### Crystals of space group P4/mbm: net spin moment per atom outside the frozen 4f shells and volume per atom

The following table collects the calculated net spin moment per atom outside the frozen 4f shells and volume per atom of 7 crystals of space group P4/mbm. The calculations were carried out in VASP at the PBE level. The column of mean atomic masses does not derive from the calculations. It follows from the composition given by the formula.

| crystal | net moment per atom, without frozen 4f (μB) | volume per atom (Å³) | mean atomic mass (u) |
|---|---|---|---|
| Nd2Mn2In | 1.1 | 23.8 | 102.6 |
| Tm2MgFe2 | 0.7 | 20.3 | 94.8 |
| LiDy2Co2 | 0.0 | 19.1 | 90.0 |
| Er2Ni2Sn | 0.0 | 19.3 | 114.1 |
| TmV4In2Ni5 | 0.0 | 14.8 | 74.7 |
| Dy2MgNi2 | 0.0 | 20.0 | 93.3 |
| Tm2FeOs2Si10 | 0.0 | 15.6 | 70.3 |

The volume per atom ranges from 14.8 Å³ for TmV4In2Ni5 to 23.8 Å³ for Nd2Mn2In. A larger net spin moment per atom outside the frozen 4f shells goes, as a rule, with a larger volume per atom. Averaged over the 3 crystals that contain thulium, the volume per atom is 16.9 Å³, compared with 20.6 Å³ for the others.